The table below gives the minimum optical phonon frequency and Debye temperature of 9 crystals of four elements. All values were obtained from PET-OMat-S calculations carried out in UPET.

| crystal | min. optical phonon at Γ (cm⁻¹) | elastic Debye temperature (K) |
|---|---|---|
| Ti3CrCN3 (Cm) | 146.0 | 834.5 |
| W2MoSi4Ge2 (Fmm2) | 116.7 | 531.6 |
| TiTaAl2C4 (C2/m) | 115.6 | 622.7 |
| Hf2Nb2CN3 (Pm) | 109.7 | 541.7 |
| Mn2Ni4PdPt (Pmm2) | 109.0 | 393.3 |
| Fe2Ni2PdIr3 (Pmm2) | 98.4 | 382.4 |
| TiAlCoAg (Pmmm) | 82.5 | 355.4 |
| Mg5HgTe5S (Cm) | 24.1 | 182.7 |
| Mg4Hg4Se3S5 (R3m) | 16.2 | 200.2 |

The highest minimum optical phonon frequency in the table is that of Ti3CrCN3 (146.0 cm⁻¹), and the lowest is that of Mg4Hg4Se3S5 (16.2 cm⁻¹). In general, the Debye temperature tends to be higher where the minimum optical phonon frequency is higher. The comparison of W2MoSi4Ge2 with TiTaAl2C4 runs counter to this trend. Although W2MoSi4Ge2 has the higher minimum optical phonon frequency of the two (116.7 cm⁻¹ against 115.6 cm⁻¹), its Debye temperature is lower (531.6 K against 622.7 K).